Calculated values: basal-plane thermal expansion coefficient at 300 K and Poisson's ratio of crystals of space group P3m1 that contain nitrogen

Below, 7 crystals of space group P3m1 that contain nitrogen with their basal-plane thermal expansion coefficient at 300 K and Poisson's ratio, each value calculated at the PET-OMAD-S level in UPET.

```
crystal  basal-plane thermal expansion coefficient at 300 K (×10⁻⁶/K)  Poisson's ratio
B2PN                                                                5           0.1988
AlBPN                                                               4           0.2469
GaAlN2                                                              3           0.2629
Ga3P2N                                                              9           0.2830
GaInN2                                                              5           0.3051
YScN2                                                               9           0.3300
YAlN2                                                              12           0.4095
```

Sorting by Poisson's ratio roughly sorts by basal-plane thermal expansion coefficient at 300 K as well, with a higher Poisson's ratio usually meaning a larger basal-plane thermal expansion coefficient at 300 K. GaAlN2 and B2PN do not fit the tendency. The Poisson's ratio of GaAlN2 is higher (0.2629 against 0.1988), while its basal-plane thermal expansion coefficient at 300 K is smaller (3 ×10⁻⁶/K against 5 ×10⁻⁶/K). Splitting the table, the 3 crystals that contain phosphorus average 0.2429 in Poisson's ratio, against 0.3269 for all others.